Results for crystals of space group P3m1: Debye temperature, elastic constant C44 and elastic constant C33

Here we collect Debye temperature, elastic constant C44 and elastic constant C33 of 17 crystals of space group P3m1, each value calculated with LDA using SIESTA 5.4.2.

| crystal | elastic Debye temperature (K) | C44 (GPa) | C33 (GPa) |
|---|---|---|---|
| B2PN | 1264 | 171.68 | 682.44 |
| MgGeN2 | 586 | 52.85 | 283.77 |
| ZnCdO2 | 272 | 18.20 | 220.48 |
| GaInAsN | 324 | 30.54 | 190.81 |
| BeCd2Se3 | 212 | 15.21 | 131.23 |
| Zn2TeS | 259 | 20.52 | 126.42 |
| ZnGeSe | 297 | 50.20 | 118.28 |
| GaInSb2 | 221 | 20.74 | 103.50 |
| MgZnSe2 | 238 | 14.63 | 100.45 |
| ZnHgTeSe | 154 | 12.50 | 100.43 |
| CdHgSeS | 149 | 9.91 | 95.46 |
| MgCdHgS3 | 208 | 13.73 | 94.75 |
| CdGeSe | 235 | 41.10 | 91.90 |
| MgCdHgSe3 | 168 | 11.06 | 76.62 |
| MgCdHgTe3 | 153 | 10.42 | 66.21 |
| Zn2AsBr | 182 | 7.06 | 56.27 |
| MgZnPI | 164 | 3.50 | 45.86 |

We see a general tendency for a higher elastic constant C44 to go with a higher Debye temperature. Not every pair follows the pattern. For ZnHgTeSe and Zn2AsBr, the elastic constants C44 are 12.50 GPa and 7.06 GPa, so ZnHgTeSe has the higher elastic constant C44, yet the Debye temperatures are 154 K and 182 K, and the Debye temperature of ZnHgTeSe is the lower one. The Debye temperature spans from 149 K for CdHgSeS to 1264 K for B2PN.

The calculations say nothing about whether all these crystals can be made. Some exist only on paper.